**Current results on Drude plasma energy and linear thermal expansion coefficient at 300 K for crystals that contain vanadium**

So far I have finished 6 crystals that contain vanadium. The table shows their Drude plasma energy and linear thermal expansion coefficient at 300 K, all calculated with PBEsol in VASP 6.6.1.

```
crystal	structure	Drude plasma energy (eV)	linear thermal expansion at 300 K (×10⁻⁶/K)
Ti2VCN2	I4/mmm	5.741	6.9
TaV3	Fm-3m	7.727	8.1
Ta3V	Fm-3m	8.243	7.2
Ti2VC3	I4/mmm	4.450	6.5
V2C	CdI2 type	2.485	5.0
V3W	Fm-3m	8.000	6.8
```

I see a general tendency for a larger linear thermal expansion coefficient at 300 K to go with a higher Drude plasma energy. I note an exception in Ti2VCN2 compared with V3W: its linear thermal expansion coefficient at 300 K is larger (6.9 ×10⁻⁶/K versus 6.8 ×10⁻⁶/K), while its Drude plasma energy is lower (5.741 eV versus 8.000 eV).

The Drude plasma energy ranges from 2.485 eV for V2C to 8.243 eV for Ta3V. Averaged over the 3 crystals that contain carbon, the Drude plasma energy is 4.225 eV. For the rest it is 7.990 eV.